Calculated volume per atom and density of crystals that contain titanium

For 9 crystals that contain titanium we calculated the volume per atom and density with PBE, using VASP. The results are collected in the table below. Unlike the other columns, the mean atomic mass is obtained from the formula rather than from the calculations.

```
crystal	volume per atom (Å³)	mean atomic mass (u)	density (g/cm³)
TiSn2Te4 (R-3m)	38.4	113.7	4.9
TiNb2Te4 (R-3m)	32.6	106.3	5.4
TiTa7 (Fm-3m)	18.6	164.3	14.7
Ti3Se (P-6m2)	17.6	55.6	5.2
TiAl2 (Cmmm)	16.0	33.9	3.5
SrTiO3 (R3m)	12.3	36.7	4.9
TiB4 (Im-3m)	11.9	18.2	2.5
TiH4 (P1)	8.4	10.4	2.0
TiH3 (Im-3m)	6.4	12.7	3.3
```

Crystals with a larger volume per atom generally have a higher mean atomic mass as well. The comparison of TiSn2Te4 with TiTa7 runs counter to this trend. Although TiSn2Te4 has the larger volume per atom of the two (38.4 Å³ against 18.6 Å³), its mean atomic mass is lower (113.7 u against 164.3 u). At 38.4 Å³, the volume per atom of TiSn2Te4 is the largest in the set. The smallest value, 6.4 Å³, belongs to TiH3.